**Computed density, density of states near the Fermi level and mean nearest-neighbour distance for crystals that contain lithium**

Here we look at 18 crystals that contain lithium. For each one, the density, density of states near the Fermi level and mean nearest-neighbour distance were computed with PBE, using GPAW 26.7.0, and the results are collected in the table.

```
crystal,structure,density (g/cm³),DOS within 0.2 eV of the Fermi level (states/eV per atom),mean nearest-neighbour distance (Å)
Li2La,P6/mmm,3.156,1.1,3.14
LiNi3C,Pm-3m,6.101,0.8,2.03
Li2ScVRh4,R-3m,7.739,0.6,2.54
LiMgHg,half-Heusler,5.839,0.5,2.78
Li3Zn,Fm-3m,2.166,0.5,2.78
LiZn2Ru,Heusler,7.262,0.4,2.61
LiAl2Ir,Heusler,7.594,0.4,2.62
Li3In,I4/mmm,3.041,0.4,2.96
LiMg3,Fm-3m,1.536,0.3,3.04
LiAu,R-3m,10.430,0.3,2.75
LiZn2Ir,Heusler,9.948,0.3,2.62
Li3Pt3Sn2,Pmm2,10.769,0.3,2.71
LiGa2Ni,Heusler,6.516,0.3,2.57
LiMg2Zn,Heusler,2.763,0.3,2.87
Li2MgGe2Pb,R3m,4.786,0.2,2.72
Li3GaIn,R3m,3.938,0.2,2.76
Li2MgGe2Sn,R3m,3.879,0.2,2.68
LiCu2AgTe2,P-3m1,6.939,0.1,2.71
```

Of all the crystals listed, Li2La has the largest mean nearest-neighbour distance and LiNi3C the smallest mean nearest-neighbour distance, with 3.14 Å and 2.03 Å. A crystal with a larger mean nearest-neighbour distance will, more often than not, have a lower density. The trend breaks for Li3Pt3Sn2 and LiNi3C: Li3Pt3Sn2 has a larger mean nearest-neighbour distance (2.71 Å, against 2.03 Å for LiNi3C), but the density of Li3Pt3Sn2 is higher, at 10.769 g/cm³ against 6.101 g/cm³. Li3Pt3Sn2 and Li2MgGe2Sn have nearly the same mean nearest-neighbour distance, 2.71 Å and 2.68 Å, but clearly different density: 10.769 g/cm³ against 3.879 g/cm³. Keep in mind that PBE tends to give volumes a little larger than measured, which makes the densities slightly too low.